**Computed electron–phonon coupling constant, shear modulus and c-axis product of resistivity and mean free path of crystals of space group P-62m**

This table lists electron–phonon coupling constant, shear modulus and c-axis product of resistivity and mean free path for 6 crystals of space group P-62m. All values were calculated with PBEsol in the unnamed plane-wave code.

| crystal | electron–phonon coupling λ | shear modulus (GPa) | c-axis product of resistivity and mean free path (×10⁻¹⁶ Ω m²) |
|---|---|---|---|
| Rh5Mo | 0.4 | 138 | 4.841 |
| TaW2N3 | 0.8 | 202 | 7.167 |
| NiRu2 | 0.5 | 138 | 5.362 |
| Pd5Mo | 0.4 | 65 | 12.846 |
| ScTi5 | 0.5 | 49 | 20.567 |
| TaMo2N3 | 0.7 | 194 | 7.527 |

The shear modulus ranges from 49 GPa for ScTi5 to 202 GPa for TaW2N3. The shear moduli mostly follow the electron–phonon coupling constants. A crystal with a larger electron–phonon coupling constant usually has a higher shear modulus. ScTi5 and Rh5Mo are one exception to this. The electron–phonon coupling constant of ScTi5 is larger (0.5 against 0.4). Its shear modulus is lower (49 GPa against 138 GPa).